## Fermi velocity and density of states near the Fermi level computed for crystals of space group R-3m

The Fermi velocity and density of states near the Fermi level given below for 13 crystals of space group R-3m come from calculations with LDA in SIESTA 5.4.2. We took structures that had already been relaxed with PBE. The mean atomic mass is not a result of the calculations but follows directly from the formula.

\begin{tabular}{lrrr}
\hline
crystal & mean Fermi velocity (×10⁵ m/s) & mean atomic mass (u) & DOS within 0.2 eV of the Fermi level (states/eV per atom) \\
\hline
Ni3Ru & 2.303 & 69 & 1.759 \\
TiNb & 3.944 & 70 & 1.647 \\
ZrNb & 4.696 & 92 & 1.537 \\
HfNb & 4.794 & 136 & 1.482 \\
TaNb & 4.768 & 137 & 1.382 \\
RhRu3 & 5.513 & 102 & 1.086 \\
WMo3 & 7.446 & 118 & 0.592 \\
YZrS2 & 7.304 & 61 & 0.476 \\
CuPt & 7.422 & 129 & 0.430 \\
AlAgTe2 & 5.164 & 98 & 0.361 \\
AlCu & 9.762 & 45 & 0.326 \\
TiNbC2 & 6.069 & 41 & 0.317 \\
ZrHfC2 & 5.909 & 73 & 0.150 \\
\hline
\end{tabular}

On the whole, crystals with a higher Fermi velocity tend to have a lower density of states near the Fermi level, although the trend is not without exceptions. WMo3 and ZrHfC2 run against this tendency. Although the Fermi velocity of WMo3 is higher, 7.446 ×10⁵ m/s as against 5.909 ×10⁵ m/s, its density of states near the Fermi level (0.592 states/eV per atom) is higher than that of ZrHfC2 (0.150 states/eV per atom). Going down the group in the series TiNb 3.944 ×10⁵ m/s, ZrNb 4.696 ×10⁵ m/s, HfNb 4.794 ×10⁵ m/s, the Fermi velocity rises at every step.